The densities of states near the Fermi level of crystals of space group P6_3/mmc, calculated

The table gives densities of states near the Fermi level for 13 crystals of space group P6_3/mmc, calculated with TPSS in VASP 6.6.1. Geometries come from an earlier relaxation with PBEsol. The column of mean atomic mass needs no calculation, only the formula.

| crystal | mean atomic mass (u) | DOS within 0.2 eV of the Fermi level (states/eV per atom) |
|---|---|---|
| TiBeSi | 28 | 0.27 |
| LaMg2 | 63 | 0.94 |
| MnBeN2 | 23 | 0.34 |
| Mg2PtPb | 113 | 0.20 |
| LuMg2 | 75 | 0.92 |
| Ti2InC | 56 | 0.30 |
| Pt2Ge | 154 | 0.53 |
| AuSiB | 79 | 0.16 |
| Ca2Ge | 51 | 0.08 |
| YMg2 | 46 | 0.95 |
| Co2Ge | 63 | 0.96 |
| TaBeSi | 73 | 0.32 |
| Pd2Ge | 95 | 0.52 |

Knowing the mean atomic mass of a crystal in this table says little about its density of states near the Fermi level.